The data set covers 9 crystals of space group P3m1. For each of them it gives the mean nearest-neighbour distance, density of states near the Fermi level and density, calculated with PBEsol using VASP 6.6.1.

```
crystal	mean nearest-neighbour distance (Å)	DOS within 0.2 eV of the Fermi level (states/eV per atom)	density (g/cm³)
MnBiSeS	2.59	0.7	7.704
Mn3Cu3BiSb2	2.59	0.5	8.121
TaWMo3As5	2.55	0.5	10.587
CuAuPdSn	2.53	0.4	11.052
W4MoAs4C	2.45	0.5	12.953
Fe2Co5Ni3	2.43	1.2	9.206
TiNbWN3	2.12	0.4	10.229
V4WCN4	2.07	0.3	8.536
Ga4AsN3	2.01	0.2	5.980
```

Of all entries, Fe2Co5Ni3 has the highest density of states near the Fermi level (1.2 states/eV per atom) and Ga4AsN3 the lowest (0.2 states/eV per atom). Crystals with a higher density of states near the Fermi level mostly have a larger mean nearest-neighbour distance as well, though the rule does not hold for every pair.

Against this tendency, Fe2Co5Ni3 has a higher density of states near the Fermi level than Mn3Cu3BiSb2 (1.2 states/eV per atom against 0.5 states/eV per atom) but a smaller mean nearest-neighbour distance (2.43 Å against 2.59 Å). A mean density of states near the Fermi level of 0.3 states/eV per atom is found for the 3 crystals that contain nitrogen, and one of 0.6 states/eV per atom for all others.